The table below lists change in volume per atom, distance to the site's neighbours and maximum gap near the Fermi level for 14 arsenic-doped crystals that contain tellurium, all calculated with r2SCAN in the unnamed code.

| crystal | crystal structure | defect | change in volume (%) | mean distance to neighbours (Å) | max. gap near the Fermi level (eV) |
|---|---|---|---|---|---|
| MgTe | R3m | As-doped, cell of 42 atoms | −0.761 | 2.6748 | 2.46 |
| Sr5TeSe4 | I4/m | As-doped, cell of 40 atoms | 0.306 | 3.2020 | 1.59 |
| Zn5CdTe6 | Cm | As-doped, cell of 24 atoms | −2.271 | 2.4213 | 1.53 |
| Zn2TeSe | P-4m2 | As-doped, cell of 32 atoms | −0.346 | 2.4073 | 1.43 |
| MgHgTe2 | I-42d | As-doped, cell of 40 atoms | −1.133 | 2.5711 | 1.22 |
| BeTe | zinc blende | As-doped, cell of 54 atoms | 1.836 | 2.7721 | 1.07 |
| NbAu3Te4 | P-43m | As-doped, cell of 32 atoms | −0.733 | 2.5203 | 1.06 |
| TlAgTe | Pnma | As-doped, cell of 24 atoms | −1.886 | 2.6246 | 0.73 |
| HgTe | P3_221 | As-doped, cell of 24 atoms | −4.098 | 2.5480 | 0.65 |
| VAg3Te4 | P-43m | As-doped, cell of 32 atoms | −1.156 | 2.4890 | 0.51 |
| InCdSbTe | R3m | As-doped, cell of 28 atoms | −1.538 | 2.6623 | 0.42 |
| ZnAg2GeTe4 | I-4 | As-doped, cell of 32 atoms | −1.698 | 2.4825 | 0.36 |
| Ge2BiSbTe5 | Cm | As-doped, cell of 36 atoms | −1.174 | 2.9030 | 0.25 |
| Cu2GeTeS2 | Imm2 | As-doped, cell of 30 atoms | 0.789 | 2.3588 | 0.24 |

There is no obvious pattern linking the distance to the site's neighbours to the maximum gap near the Fermi level in these results. Although As-doped MgTe and As-doped InCdSbTe share nearly the same distance to the site's neighbours, 2.6748 Å and 2.6623 Å, their maximum gaps near the Fermi level of 2.46 eV and 0.42 eV are clearly different. At one end of the maximum gap near the Fermi level range we find As-doped MgTe with 2.46 eV, and at the other end As-doped Cu2GeTeS2 with 0.24 eV.